This table lists the mean nearest-neighbour distance and effective electron mass of 7 crystals of space group P-6m2. We calculate all values with SCAN in GPAW 26.7.0.

| crystal | mean nearest-neighbour distance (Å) | electron mass (mₑ) |
|---|---|---|
| Sc2BeP2S | 2.3093 | 0.644 |
| Y2Se2S | 2.7599 | 0.810 |
| LuY2ScO6 | 2.1329 | 0.927 |
| KZnSb | 2.9565 | 0.052 |
| KZnAs | 2.7877 | 0.071 |
| KSr2AsBr2 | 3.1894 | 0.280 |
| KZnP | 2.7053 | 0.531 |

KZnSb shows the smallest effective electron mass (0.052 mₑ), while LuY2ScO6 shows the largest (0.927 mₑ). As a rule, though not without exceptions, the mean nearest-neighbour distance is smaller where the effective electron mass is larger. Y2Se2S breaks the pattern relative to Sc2BeP2S. Its effective electron mass is larger (0.810 mₑ against 0.644 mₑ), while its mean nearest-neighbour distance is larger (2.7599 Å against 2.3093 Å). The effective electron mass declines at each step of the series KZnP 0.531 mₑ, KZnAs 0.071 mₑ, KZnSb 0.052 mₑ, in which one element descends its group. The 4 crystals that contain potassium have a mean effective electron mass of 0.234 mₑ. The others average 0.794 mₑ. Some of these crystals exist only on paper, and the calculations do not show whether all of them can be made.